Calculated density, product of resistivity and mean free path and lattice parameter c of crystals of space group P-3m1 that contain nitrogen

For 8 crystals of space group P-3m1 that contain nitrogen, the table gives the density, product of resistivity and mean free path and lattice parameter c. The calculations used PBEsol as implemented in VASP. Mean atomic masses are taken from the formulas, not from the calculations.

| crystal | density (g/cm³) | mean atomic mass (u) | resistivity × mean free path (×10⁻¹⁶ Ω m²) | c (Å) |
|---|---|---|---|---|
| Hf3C2N | 13.29 | 95.58 | 15.4 | 7.9137 |
| Hf2TiC2N | 10.92 | 73.81 | 14.9 | 7.7223 |
| Zr2TaC2N | 9.41 | 66.90 | 11.0 | 7.8706 |
| HfV2N3 | 9.46 | 53.73 | 7.0 | 7.2021 |
| TiMo2CN2 | 7.92 | 46.63 | 7.8 | 7.4932 |
| TiNb2CN2 | 7.36 | 45.62 | 6.5 | 7.5402 |
| Zr2TiN3 | 6.86 | 45.39 | 7.5 | 7.6803 |
| ZrTi2N3 | 6.25 | 38.16 | 7.5 | 7.4906 |

The product of resistivity and mean free path tends to be larger in crystals whose lattice parameter c is larger. TiNb2CN2 and ZrTi2N3 go against this tendency. The lattice parameter c of TiNb2CN2 is larger (7.5402 Å against 7.4906 Å), yet its product of resistivity and mean free path is smaller (6.5 ×10⁻¹⁶ Ω m² against 7.5 ×10⁻¹⁶ Ω m²).